We report the calculated substitution energy and change in volume per atom of 8 lead-doped crystals that contain silicon. All values come from PET-MAD-S 1.6 runs in UPET.

| crystal | crystal structure | defect | substitution energy (eV) | change in volume (%) |
|---|---|---|---|---|
| TlPt5Si | P4/mmm | Pb-doped, +2.25% biaxial strain in the (001) plane, cell of 28 atoms | -0.227 | 0.3 |
| Y5Si3 | P6_3/mcm | Pb-doped, cell of 32 atoms | 0.324 | 1.5 |
| Si2GeSn | P-6m2 | Pb-doped, cell of 32 atoms | 0.623 | 0.6 |
| SiSnC2 | I-42d | Pb-doped, cell of 32 atoms | 1.684 | 0.8 |
| NbSiAs | P4/nmm | Pb-doped, cell of 24 atoms | 1.795 | 2.3 |
| Li2CdSiGe2 | R3m | Pb-doped, cell of 24 atoms | 2.205 | 6.2 |
| Ta2Si | I4/mcm | Pb-doped, cell of 24 atoms | 3.873 | 1.6 |
| HfTi2TaSi8 | Pm | Pb-doped, cell of 24 atoms | 6.053 | 6.1 |

The substitution energy spans from -0.227 eV for Pb-doped TlPt5Si to 6.053 eV for Pb-doped HfTi2TaSi8. In most cases, the change in volume per atom is larger where the substitution energy is higher. The trend does not hold for Pb-doped Si2GeSn and Pb-doped Y5Si3. Although the substitution energy of Pb-doped Si2GeSn is higher (0.623 eV versus 0.324 eV), its change in volume per atom, 0.6 %, is smaller than that of Pb-doped Y5Si3, 1.5 %.